We consider 11 crystals that contain carbon. Their band gaps were computed in VASP at the r2SCAN+SOC level and are listed below. The structures used here come from an earlier relaxation with PBEsol. One column differs in kind. The mean atomic mass follows from the formula and is not a calculated result.

```json
[
  {"crystal": "BiCN2F (Cmcm)", "mean atomic mass (u)": 53.6, "band gap (eV)": 1.67},
  {"crystal": "NdCN2F (Cmcm)", "mean atomic mass (u)": 40.7, "band gap (eV)": 1.28},
  {"crystal": "TiC (zinc blende)", "mean atomic mass (u)": 29.9, "band gap (eV)": 0.65},
  {"crystal": "SnC (zinc blende)", "mean atomic mass (u)": 65.4, "band gap (eV)": 1.02},
  {"crystal": "TaC (zinc blende)", "mean atomic mass (u)": 96.5, "band gap (eV)": 0.00},
  {"crystal": "LaCN2F (Cmcm)", "mean atomic mass (u)": 39.6, "band gap (eV)": 3.06},
  {"crystal": "Si4GeSnC2 (Pm)", "mean atomic mass (u)": 41.0, "band gap (eV)": 0.00},
  {"crystal": "SiGe2C (Pmn2_1)", "mean atomic mass (u)": 46.3, "band gap (eV)": 0.00},
  {"crystal": "GePb2C (R3m)", "mean atomic mass (u)": 124.8, "band gap (eV)": 0.00},
  {"crystal": "SiC (zinc blende)", "mean atomic mass (u)": 20.0, "band gap (eV)": 1.72},
  {"crystal": "ScCN2F (Cmcm)", "mean atomic mass (u)": 20.8, "band gap (eV)": 2.26}
]
```

The crystals NdCN2F and Si4GeSnC2 have almost equal mean atomic mass (40.7 u and 41.0 u). Yet their band gap is clearly different (1.28 eV and 0.00 eV). On the whole, the band gap is smaller where the mean atomic mass is higher. This is a tendency, not a law. Compare BiCN2F and TiC. The mean atomic mass of BiCN2F is higher, at 53.6 u against 29.9 u. Yet its band gap is larger: 1.67 eV against 0.65 eV. We may divide the table into two groups. The 4 crystals that contain fluorine have a mean band gap of 2.07 eV. The others have one of 0.48 eV. Whether all of these crystals can be made is not shown by such calculations. Some of them are purely theoretical.